For 15 films with (010) faces, the mean nearest-neighbour distance and minimum direct gap given here were obtained from calculations with PBE, performed in the unnamed plane-wave code.

| crystal | crystal structure | film | mean nearest-neighbour distance (Å) | minimum direct gap (eV) |
|---|---|---|---|---|
| Mg2ZnO3(010) | Immm | 4.3 Å | 2.122 | 2.264 |
| LiSbSe2(010) | P2_1/m | 14.4 Å | 2.630 | 0.374 |
| TaVO5(010) | P2_1/m | 3.7 Å | 1.759 | 1.966 |
| CuAsS(010) | Pnma | 5.7 Å | 2.214 | 0.938 |
| CdHg4TeSe4(010) | Imm2 | 6.7 Å | 2.673 | 0.597 |
| SiGeO4(010) | P2_1/c | 10.9 Å | 1.780 | 2.755 |
| ScAl2InO6(010) | P2_1/c | 5.1 Å | 1.857 | 2.217 |
| Si2N2O(010) | Cmc2_1 | 5.5 Å | 1.640 | 2.751 |
| Zn2Cd3S5(010) | Cm | 6.0 Å | 2.389 | 1.928 |
| Na3ScCl6(010) | P2_1/c | 3.6 Å | 2.497 | 2.275 |
| YSc3Ga2In3N9(010) | – | 7 Å, Ga at the surface | 2.207 | 0.530 |
| MgCd4Te4S(010) | Cm | 6.9 Å | 2.690 | 1.666 |
| Ca4LiGaAs4(010) | Cm | 4.2 Å | 2.631 | 1.069 |
| SrLiSbS3(010) | P2_1/c | 12.4 Å | 2.486 | 1.107 |
| SnPb4Te2S3(010) | I4mm | 9.3 Å | 2.885 | 0.413 |

Of all the entries, SiGeO4(010) shows the largest minimum direct gap (2.755 eV), while LiSbSe2(010) shows the smallest minimum direct gap (0.374 eV). As a rule, though with some deviations, the crystals whose minimum direct gap is larger are those whose mean nearest-neighbour distance is smaller.

A counterexample is provided by MgCd4Te4S(010) and YSc3Ga2In3N9(010). With a minimum direct gap of 1.666 eV, MgCd4Te4S(010) exceeds the 0.530 eV of YSc3Ga2In3N9(010) in this respect, yet its mean nearest-neighbour distance is larger: 2.690 Å, as opposed to 2.207 Å for YSc3Ga2In3N9(010). Among the crystals in the table, 5 contain oxygen. Their mean minimum direct gap is 2.391 eV, compared with 1.090 eV for the remainder. For TaVO5(010) the minimum direct gap is 1.966 eV and for Zn2Cd3S5(010) it is 1.928 eV, almost the same value, while the mean nearest-neighbour distance amounts to 1.759 Å for the former and 2.389 Å for the latter.